# Formation energy, elastic constant C33, elastic constant C13 and volume per atom for a set of crystals that contain copper

The table below lists the formation energy, elastic constant C33, elastic constant C13 and volume per atom of 17 crystals that contain copper, all calculated with PET-OMat-S in UPET 0.3.1.

```json
[
  {"crystal": "CoCuRhMo (I-4m2)", "formation energy (eV/atom)": 0.0835, "C33 (GPa)": 282.9, "C13 (GPa)": 176.94, "volume per atom (Å³)": 12.949},
  {"crystal": "CoCu2Ag (P3m1)", "formation energy (eV/atom)": 0.2241, "C33 (GPa)": 212.9, "C13 (GPa)": 81.57, "volume per atom (Å³)": 13.228},
  {"crystal": "CrFeCu4Ge2 (R-3m)", "formation energy (eV/atom)": 0.1941, "C33 (GPa)": 186.2, "C13 (GPa)": 77.33, "volume per atom (Å³)": 13.270},
  {"crystal": "ZnFeCuMo (P4mm)", "formation energy (eV/atom)": 0.1347, "C33 (GPa)": 189.2, "C13 (GPa)": 132.58, "volume per atom (Å³)": 13.346},
  {"crystal": "InNi3CuAg (P-6m2)", "formation energy (eV/atom)": 0.1475, "C33 (GPa)": 267.6, "C13 (GPa)": 57.05, "volume per atom (Å³)": 13.858},
  {"crystal": "Ti2CuW (P4/mmm)", "formation energy (eV/atom)": -0.0719, "C33 (GPa)": 195.9, "C13 (GPa)": 101.38, "volume per atom (Å³)": 15.432},
  {"crystal": "Cu5Pd4Sn3 (P3m1)", "formation energy (eV/atom)": -0.2457, "C33 (GPa)": 194.4, "C13 (GPa)": 91.79, "volume per atom (Å³)": 15.449},
  {"crystal": "TiNbCu (P4/nmm)", "formation energy (eV/atom)": -0.0781, "C33 (GPa)": 215.1, "C13 (GPa)": 100.32, "volume per atom (Å³)": 15.726},
  {"crystal": "GaCu3Ag3Sb (R3m)", "formation energy (eV/atom)": 0.1201, "C33 (GPa)": 71.2, "C13 (GPa)": 58.04, "volume per atom (Å³)": 16.719},
  {"crystal": "MgCuPCl (P4/mmm)", "formation energy (eV/atom)": -0.4333, "C33 (GPa)": 185.8, "C13 (GPa)": 43.17, "volume per atom (Å³)": 17.651},
  {"crystal": "NaLiCu2Se2 (P4mm)", "formation energy (eV/atom)": -0.6199, "C33 (GPa)": 25.6, "C13 (GPa)": 23.46, "volume per atom (Å³)": 18.012},
  {"crystal": "CuSiP2 (I-42d)", "formation energy (eV/atom)": -0.1388, "C33 (GPa)": 110.5, "C13 (GPa)": 75.68, "volume per atom (Å³)": 18.041},
  {"crystal": "NiCuSn3 (P3m1)", "formation energy (eV/atom)": 0.0146, "C33 (GPa)": 74.2, "C13 (GPa)": 52.45, "volume per atom (Å³)": 20.637},
  {"crystal": "InCuAuSb (P3m1)", "formation energy (eV/atom)": -0.1007, "C33 (GPa)": 117.6, "C13 (GPa)": 62.75, "volume per atom (Å³)": 21.241},
  {"crystal": "Mg2InCuS4 (I-42m)", "formation energy (eV/atom)": -0.9465, "C33 (GPa)": 76.7, "C13 (GPa)": 50.63, "volume per atom (Å³)": 22.380},
  {"crystal": "Cu3SbTe4 (I-42m)", "formation energy (eV/atom)": -0.0721, "C33 (GPa)": 61.0, "C13 (GPa)": 43.45, "volume per atom (Å³)": 28.564},
  {"crystal": "NaCdCuTe2 (P-4m2)", "formation energy (eV/atom)": -0.3240, "C33 (GPa)": 59.9, "C13 (GPa)": 26.56, "volume per atom (Å³)": 29.104}
]
```

On the whole, a higher elastic constant C33 goes along with a smaller volume per atom in this set. One pair that goes against the trend is TiNbCu and CrFeCu4Ge2. The elastic constant C33 is 215.1 GPa for TiNbCu and 186.2 GPa for CrFeCu4Ge2, while the volume per atom is 15.726 Å³ and 13.270 Å³, so the volume per atom of TiNbCu is larger despite its higher elastic constant C33.